Calculated values of the maximum gap near the Fermi level and maximum atomic spin moment for 11 point defects in crystals that contain zirconium are summarized below. The calculations used LDA as implemented in SIESTA. All structures used here were relaxed beforehand with PBEsol.

| crystal | crystal structure | defect | max. gap near the Fermi level (eV) | max. spin moment of an atom (μB) |
|---|---|---|---|---|
| ZrHfSi2O8 | I-4m2 | Si vacancy (site 2 of 2), cell of 35 atoms | 3.70 | 0.798 |
| ZrHfO4 | I-4m2 | Hf vacancy, cell of 29 atoms | 3.52 | 0.630 |
| ZrHf3O8 | P-4m2 | Hf vacancy (site 2 of 2), cell of 47 atoms | 3.50 | 0.611 |
| ZrO2 | Pca2_1 | Nb-doped, cell of 24 atoms | 3.11 | 0.583 |
| ZrSiO4 | I4_1/a | 12.5% N | 2.73 | 0.709 |
| BaSrZrTiO6 | P4_2/m | V-doped, cell of 40 atoms | 1.46 | 0.777 |
| BaZrO3 | cubic perovskite | 4.17% P | 1.34 | 0.521 |
| Ba2ZrSnO6 | P4/mmm | N-doped, cell of 40 atoms | 1.08 | 0.603 |
| ZrSiC2 | R3m | B-doped, +3.6% biaxial strain in the (0001) plane, cell of 28 atoms | 0.82 | 0.365 |
| Zr3Si3N8 | R3 | N vacancy (next to 2 Si), cell of 27 atoms | 0.77 | 0.176 |
| Zr2NiPdSn2 | R3m | Pd-on-Zr antisite (10-fold site), cell of 24 atoms | 0.41 | 0.001 |

A larger maximum atomic spin moment is mostly accompanied by a larger maximum gap near the Fermi level in this set, though not in every case. V-doped BaSrZrTiO6 runs against this trend. Its maximum atomic spin moment is larger than that of the Hf vacancy in ZrHf3O8 (0.777 μB against 0.611 μB), yet its maximum gap near the Fermi level is smaller (1.46 eV against 3.50 eV).

The 8 crystals that contain oxygen have a mean maximum atomic spin moment of 0.654 μB, the others one of 0.181 μB. The maximum atomic spin moment hardly distinguishes the Hf vacancy in ZrHf3O8 from N-doped Ba2ZrSnO6, with 0.611 μB and 0.603 μB. Their maximum gaps near the Fermi level, however, are 3.50 eV and 1.08 eV. The maximum atomic spin moment ranges from 0.001 μB for the Pd-on-Zr antisite in Zr2NiPdSn2 to 0.798 μB for the Si vacancy in ZrHfSi2O8.